## Computed band gap and effective electron mass of crystals that contain oxygen

The following table presents the band gap and effective electron mass of 15 crystals that contain oxygen, as calculated with revTPSS using VASP. The calculations rest on crystal structures obtained beforehand by relaxation with r2SCAN. The mean atomic mass requires no calculation of the crystal, since it is fixed by the chemical formula.

| crystal | structure | mean atomic mass (u) | band gap (eV) | electron mass (mₑ) |
|---|---|---|---|---|
| ZrHf4GeO12 | I222 | 59.43 | 4.875 | 0.629 |
| SiGeO4 | P321 | 27.45 | 4.177 | 0.570 |
| SrCaHfSnO6 | F-43m | 52.09 | 3.989 | 0.345 |
| Si2GeSnO8 | P3 | 31.29 | 3.723 | 0.650 |
| SrCaZr2O6 | P4/mmm | 40.61 | 3.437 | 0.498 |
| Ba3CaNb2O9 | P6_3/mmc | 52.12 | 3.294 | 1.029 |
| GaPbBO4 | Pnma | 50.25 | 3.263 | 0.714 |
| Sr3HfSnO7 | I4mm | 56.00 | 3.247 | 0.410 |
| Ba3ZrTi2O9 | Cmmm | 49.53 | 2.158 | 0.628 |
| Si2GePbO8 | P3 | 38.67 | 2.123 | 0.838 |
| Cd2BiSbO6 | R3 | 65.16 | 1.791 | 0.755 |
| RbCa4AsO3 | P-6m2 | 40.97 | 1.527 | 0.380 |
| ScInCu2O4 | P2/m | 43.86 | 1.353 | 0.646 |
| Hg2SiH2O5 | Imm2 | 51.13 | 0.990 | 0.340 |
| Ba3CaPd2O6 | C2 | 63.41 | 0.591 | 0.723 |

Within this table, the mean atomic mass and the effective electron mass show no clear relation to each other.